Listed here are 6 crystals of space group Cmc2_1 together with their minimum direct gaps. The calculations used r2SCAN+D3(BJ) as implemented in GPAW 26.7.0. The calculations start from structures already relaxed with PBEsol. Unlike the other columns, the mean atomic mass needs no calculation beyond the formula.

```
crystal,minimum direct gap (eV),mean atomic mass (u)
Na2GeO3,3.98,28
AlIn2N3,1.09,50
Cs2Se3,1.10,101
Li2GeO3,4.49,22
Li2PbO3,1.55,45
Cs2S3,1.73,72
```

As a rule, the entries with a larger minimum direct gap are those with a lower mean atomic mass. Cs2Se3 and AlIn2N3 go against this: Cs2Se3 has the larger minimum direct gap of the two (1.10 eV against 1.09 eV), yet its mean atomic mass is higher, 101 u against 50 u. The largest minimum direct gap in the table belongs to Li2GeO3, at 4.49 eV, and the smallest to AlIn2N3, at 1.09 eV. Averaged over the 3 crystals that contain oxygen, the minimum direct gap is 3.34 eV. The remaining crystals average 1.31 eV.